**The mean nearest-neighbour distance and formation energy of crystals of four elements**

For 10 crystals of four elements, the mean nearest-neighbour distance and formation energy were computed with PBE in VASP 6.6.1, and the results appear in the table. The average atomic mass came from the formula alone, not from the calculations.

| crystal | structure | mean nearest-neighbour distance (Å) | mean atomic mass (u) | formation energy (eV/atom) |
|---|---|---|---|---|
| Cs2NaMoF6 | Fm-3m | 2.34 | 49.87 | −2.6488 |
| Al2Ga7InAs10 | Pm | 2.49 | 70.30 | −0.3488 |
| ZrHfW2Mo2 | Imm2 | 2.84 | 138.22 | −0.1545 |
| Ni3Cu2AgGe2 | Pmm2 | 2.53 | 69.54 | −0.0319 |
| ZnPbAsP | I2_12_12_1 | 2.49 | 94.62 | −0.0211 |
| Ag4GeCS6 | Cm | 2.13 | 59.04 | −0.0196 |
| InBAsP | P-4m2 | 2.27 | 57.88 | 0.1219 |
| Ga2In3SbN6 | P3m1 | 2.09 | 57.48 | 0.1359 |
| Si4Ge4SnC | Cm | 2.25 | 53.36 | 0.1982 |
| Si7GeSn2C2 | Cm | 2.15 | 44.22 | 0.4339 |

Crystals with a larger mean nearest-neighbour distance mostly had a lower formation energy. One exception was Ni3Cu2AgGe2 compared with Cs2NaMoF6. Its mean nearest-neighbour distance was larger, at 2.53 Å versus 2.34 Å, but its formation energy, at −0.0319 eV/atom, was higher than the −2.6488 eV/atom of Cs2NaMoF6. The comparison of Si4Ge4SnC with Ag4GeCS6 turned up a further case. The mean nearest-neighbour distance of Si4Ge4SnC was larger (2.25 Å versus 2.13 Å), and yet the formation energy of Si4Ge4SnC was higher (0.1982 eV/atom versus −0.0196 eV/atom).